## Films that contain nitrogen, minimum direct gap and ionisation energy

I ran PBE calculations in GPAW for 17 films that contain nitrogen, and the table collects their minimum direct gap and ionisation energy. I used structures that had already been relaxed with r2SCAN.

| crystal | crystal structure | film | minimum direct gap (eV) | ionisation energy (eV) |
|---|---|---|---|---|
| ScN(110) | zinc blende | 10.3 Å | 1.8 | 3.59 |
| In3As2N(100) | I-4m2 | 4.1 Å | 0.3 | 4.55 |
| MgGeN2(11-20) | R3m | 9.6 Å | 0.8 | 4.84 |
| In3AsPN(010) | Cm | 8.1 Å | 1.0 | 4.99 |
| Sn3N4(0001) | P6_3/m | 6.9 Å | 0.2 | 5.05 |
| Al3AsPN(11-20) | P3m1 | 5.5 Å | 0.7 | 5.10 |
| InN(10-10) | wurtzite | 6.2 Å | 0.7 | 5.19 |
| InAlN2(100) | Pna2_1 | 8.6 Å | 1.2 | 5.24 |
| AlGa3P2N2(010) | Cm | 8.8 Å | 1.6 | 5.33 |
| SiGeSnN4(010) | P2_1/m | 7.9 Å | 0.2 | 5.49 |
| AlGa2N3(100) | Imm2 | 7.9 Å | 2.0 | 5.56 |
| AlN(110) | zinc blende | 15.5 Å | 2.9 | 5.61 |
| NaNO2(110) | Imm2 | 12.1 Å | 2.5 | 5.66 |
| GaN(110) | zinc blende | 9.5 Å | 1.7 | 5.74 |
| NaCNO(11-20) | R3m | 6.9 Å | 4.7 | 6.20 |
| BN(110) | zinc blende | 7.7 Å | 3.0 | 6.40 |
| TaNO(001) | P2_1/c | 7.7 Å | 1.9 | 6.88 |

- Crystals with a larger minimum direct gap mostly have a higher ionisation energy as well, though not in every case.
- One case against the trend: for ScN(110) the minimum direct gap is 1.8 eV and the ionisation energy is 3.59 eV, for SiGeSnN4(010) the minimum direct gap is 0.2 eV and the ionisation energy is 5.49 eV. The larger minimum direct gap here comes with the lower ionisation energy.
- The 3 crystals that contain oxygen have a mean ionisation energy of 6.25 eV. The others average 5.19 eV.
- Of all entries, TaNO(001) has the highest ionisation energy, at 6.88 eV, and ScN(110) has the lowest, at 3.59 eV.